Maximum shift of a host atom and defect formation energy for a set of lithium interstitials

The maximum shift of a host atom and defect formation energy of 14 lithium interstitials are collected here. Each value is the result of a calculation with MACE-MPA-0+D3(BJ) in MACE.

```
crystal,crystal structure,defect,max. shift of a host atom (Å),defect formation energy (eV)
MgI2O6,P3,"Li interstitial, cell of 28 atoms",1.989,-3.3
SnO2,I4/m,"Li interstitial, cell of 37 atoms",0.118,-2.6
HfSnS4,P-3m1,"Li interstitial, cell of 25 atoms",0.229,-1.9
WMoS4,R3m,"Li interstitial, cell of 25 atoms",0.116,-1.6
Sc2BiClO4,P4/mmm,"Li interstitial, cell of 33 atoms",0.313,-1.6
LaYCl6,P-6,"Li interstitial, cell of 25 atoms",0.161,-1.5
WSe2,P6_3/mmc,"Li interstitial, +1% biaxial strain in the (0001) plane, cell of 25 atoms",0.178,-1.3
ZnO,P4_2/mnm,"Li interstitial, +3% biaxial strain in the (001) plane, cell of 33 atoms",0.328,-0.9
GaInCu2O4,P-3m1,"Li interstitial, cell of 33 atoms",0.307,-0.9
AlGa3O6,Cm,"Li interstitial, cell of 31 atoms",0.230,-0.5
AlGaInAs3,Imm2,"Li interstitial, cell of 31 atoms",0.081,-0.5
Zn2SiO4,I-42d,"Li interstitial, cell of 29 atoms",0.260,-0.3
ZrHfO4,Pc,"Li interstitial, cell of 25 atoms",0.191,-0.1
Li3BrO,Pm-3m,"Li interstitial, cell of 41 atoms",0.941,0.3
```

The defect formation energy does not follow the maximum shift of a host atom in any consistent way here. The maximum shift of a host atom is largest for the Li interstitial in MgI2O6, at 1.989 Å, and smallest for the Li interstitial in AlGaInAs3, at 0.081 Å. The defects carry no charge. Atoms removed or added are exchanged with the pure elements.